### Calculated band gaps of crystals of space group C2/c

This exercise uses 14 crystals of space group C2/c. Their band gaps come from calculations with PBEsol in GPAW 26.7.0. All structures were first relaxed. This was done with PBE. Note the mean atomic mass column. It is taken from the formula, not from the calculations.

```
crystal   band gap (eV)  mean atomic mass (u)
LiAuS2            0.282                 67.01
Mg2Zn             0.000                 38.00
AuAsO4            1.685                 55.98
LiAuSe2           0.000                 90.46
LiAuO2            1.122                 58.98
Ag2PbO2           1.246                 90.99
Zr2HfCN2          0.000                 66.83
Ta2O5             3.003                 63.13
Nb2O5             2.497                 37.97
KNiS2             0.000                 40.48
CsBiO2            2.298                 93.47
Li5HfP3           0.965                 34.01
MgGeO3            2.378                 28.99
AuSbO4            1.792                 63.79
```

There is no clear connection between the mean atomic mass and the band gap in these data. A similar mean atomic mass does not mean a similar band gap. LiAuSe2 and Ag2PbO2 show this. Their mean atomic mass values are 90.46 u and 90.99 u. Their band gap values are 0.000 eV and 1.246 eV. On average, the band gap is 2.003 eV for the crystals that contain oxygen, of which there are 8. It is 0.208 eV for the rest. Going down the group in LiAuO2 1.122 eV, LiAuS2 0.282 eV, LiAuSe2 0.000 eV, the band gap falls step by step.